## Surface energy and mean nearest-neighbour distance of films with (001) faces that contain silver

The data set covers 11 films with (001) faces that contain silver. For each of them the table gives the surface energy and mean nearest-neighbour distance, calculated with EAM in LAMMPS.

```
crystal      crystal structure    film  surface energy (J/m²)  mean nearest-neighbour distance (Å)
Cu6Ag(001)                C2/m  11.5 Å                   1.65                               2.5413
Ag2Pt3(001)               C2/m   9.0 Å                   1.48                               2.7182
Mg2Ag5(001)               C2/m   6.6 Å                   0.91                               2.7845
Ag2Pd(001)                Immm  13.0 Å                   1.13                               2.7956
AgAu6(001)                C2/m  19.1 Å                   1.29                               2.8039
AlAg(001)             I4_1/amd   8.4 Å                   0.99                               2.8077
Ag2Au3(001)               Immm  21.5 Å                   0.90                               2.8169
Ag3Au(001)                C2/m  14.7 Å                   1.16                               2.8206
AlAg8(001)              I4/mmm   6.1 Å                   0.98                               2.8355
Al5Ag(001)                P2/m  20.8 Å                   0.98                               2.8378
Ag(001)                    fcc   8.3 Å                   0.70                               2.8649
```

- Crystals with a higher surface energy mostly have a smaller mean nearest-neighbour distance.
- Compare Ag3Au(001) with Mg2Ag5(001). With 1.16 J/m² against 0.91 J/m², Ag3Au(001) has a higher surface energy, yet its mean nearest-neighbour distance of 2.8206 Å is larger than the 2.7845 Å of Mg2Ag5(001).
- The mean nearest-neighbour distance is largest for Ag(001), at 2.8649 Å, and smallest for Cu6Ag(001), at 2.5413 Å.